Calculated band gaps of crystals of space group Cm that contain phosphorus

The table lists the calculated band gaps of 12 crystals of space group Cm that contain phosphorus, obtained at the PBE level with GPAW 26.7.0. Before these calculations, the crystal structures had been relaxed with PBEsol. The mean atomic mass in the table was not a result of the calculations. It followed directly from the chemical formula.

| crystal | mean atomic mass (u) | band gap (eV) |
|---|---|---|
| GaAlP2 | 39.66 | 1.61 |
| Al7SbAs2P4 | 41.74 | 0.73 |
| AlGa5As2P4 | 54.11 | 1.44 |
| AlGa3In2P6 | 54.30 | 1.37 |
| AlGaSbP | 62.36 | 0.49 |
| Ga7SbAs2P4 | 63.11 | 0.82 |
| Al4In4SbAs3P4 | 64.85 | 0.61 |
| Si2SnPbAs2P2 | 74.23 | 0.00 |
| AlIn3SbAsP2 | 78.76 | 0.00 |
| GaIn5As3P3 | 80.13 | 0.23 |
| In7SbAs2P4 | 85.66 | 0.00 |
| Ba3Pd6SbAs2P3 | 94.34 | 0.00 |

Crystals with a larger band gap mostly had a lower mean atomic mass. A counterexample came from AlGa3In2P6 and Al7SbAs2P4: with 1.37 eV the band gap of AlGa3In2P6 was larger than the 0.73 eV of Al7SbAs2P4, but its mean atomic mass of 54.30 u was higher than 41.74 u. The comparison of GaIn5As3P3 with Si2SnPbAs2P2 turned up a further case. The band gap of GaIn5As3P3 was larger (0.23 eV versus 0.00 eV), and yet the mean atomic mass of GaIn5As3P3 was higher (80.13 u versus 74.23 u). Down the group, the band gap followed no single direction, as the series Al7SbAs2P4 0.73 eV, Ga7SbAs2P4 0.82 eV, In7SbAs2P4 0.00 eV shows.

As is typical for PBE, the calculated band gaps tended to fall below measured values. The calculations left open whether all of these crystals could be made. A few existed only as predictions on paper.